Density of states near the Fermi level, distance to the site's neighbours, maximum atomic spin moment and change in volume per atom of point defects in crystals that contain cobalt

Unnamed-code calculations with PBE give the density of states near the Fermi level, distance to the site's neighbours, maximum atomic spin moment and change in volume per atom listed here for 12 point defects in crystals that contain cobalt.

```
crystal     crystal structure                      defect  DOS within 0.4 eV of the Fermi level (states/eV per atom)  mean distance to neighbours (Å)  max. spin moment of an atom (μB)  change in volume (%)
MnFe2Co                  P2/m                      25% Ni                                                      1.204                             2.48                             2.635                  2.29
FeCo6Ni5                 P3m1                      20% Pd                                                      1.023                             2.61                             2.553                  4.33
Fe5Co                    Cmmm                    11.1% Ni                                                      0.937                             2.47                             2.513                  0.02
Fe3CoNiPd                Amm2                      25% Pt                                                      0.934                             2.61                             2.846                  0.09
Fe6Co5Ni                 Pmmm                      10% Zn                                                      0.877                             2.51                             2.786                  0.82
Fe3Co5Pt2              P4/mmm  Ga-doped, cell of 40 atoms                                                      0.870                             2.51                             2.740                  0.44
Co2Ni2SiGe                 Pm                      25% Pt                                                      0.712                             2.66                             0.612                  4.65
Al4Co3Ni                Im-3m  Mn-doped, cell of 32 atoms                                                      0.573                             2.46                             0.268                 −0.06
Co3RuSi4                   R3                      25% Bi                                                      0.567                             2.90                             0.000                 20.22
CoAs                     Pnma  Ga-doped, cell of 32 atoms                                                      0.537                             2.47                             0.210                 −0.44
Al3CoNiPt                C2/m  Pd-doped, cell of 24 atoms                                                      0.520                             2.75                             0.583                 −0.14
Al2CoPt                P4/mmm  Ag-doped, cell of 32 atoms                                                      0.379                             2.82                             0.836                  0.54
```

Where the maximum atomic spin moment is larger, the density of states near the Fermi level is usually higher too. The trend fails for Fe3CoNiPd with 25% Pt against MnFe2Co with 25% Ni. Maximum atomic spin moment: 2.846 μB and 2.635 μB. Density of states near the Fermi level: 0.934 states/eV per atom and 1.204 states/eV per atom. So Fe3CoNiPd with 25% Pt has the larger maximum atomic spin moment, yet its density of states near the Fermi level is lower. 6 crystals here contain iron. Their maximum atomic spin moment averages 2.679 μB, against 0.418 μB for the others. Fe3CoNiPd with 25% Pt has the largest maximum atomic spin moment in the table, 2.846 μB, and Co3RuSi4 with 25% Bi the smallest, 0.000 μB.